Here we have 11 films that contain molybdenum. Their surface energy and mean nearest-neighbour distance were computed with PET-OMAD-S, using UPET.

| crystal | crystal structure | film | surface energy (J/m²) | mean nearest-neighbour distance (Å) |
|---|---|---|---|---|
| CaMoO4(101) | I4_1/a | 4.7 Å | 0.45 | 1.85 |
| W2MoSi6(001) | C222 | 6.6 Å | 2.05 | 2.54 |
| WMoSi4(110) | Cmme | 7.8 Å | 2.71 | 2.45 |
| WMo2(11-20) | P-3m1 | 4.5 Å | 3.04 | 2.57 |
| TaWMo(010) | Amm2 | 4.5 Å | 3.02 | 2.62 |
| NbMo2(100) | Fmmm | 6.3 Å | 3.30 | 2.59 |
| W2Mo5(001) | C2/m | 15.7 Å | 3.37 | 2.63 |
| OsMo(11-20) | WC type | 9.6 Å | 3.12 | 2.60 |
| IrMoO5(110) | Amm2 | 4.1 Å | 0.80 | 1.82 |
| TaMo4(110) | I4/m | 9.9 Å | 3.33 | 2.61 |
| W3Mo2(100) | C2/m | 7.0 Å | 3.67 | 2.63 |

If you compare crystals two at a time, the one with the larger mean nearest-neighbour distance mostly also has the higher surface energy. The tendency does not hold for TaWMo(010) compared with NbMo2(100). Although the mean nearest-neighbour distance of TaWMo(010) is larger, at 2.62 Å against 2.59 Å, its surface energy of 3.02 J/m² is lower than the 3.30 J/m² of NbMo2(100).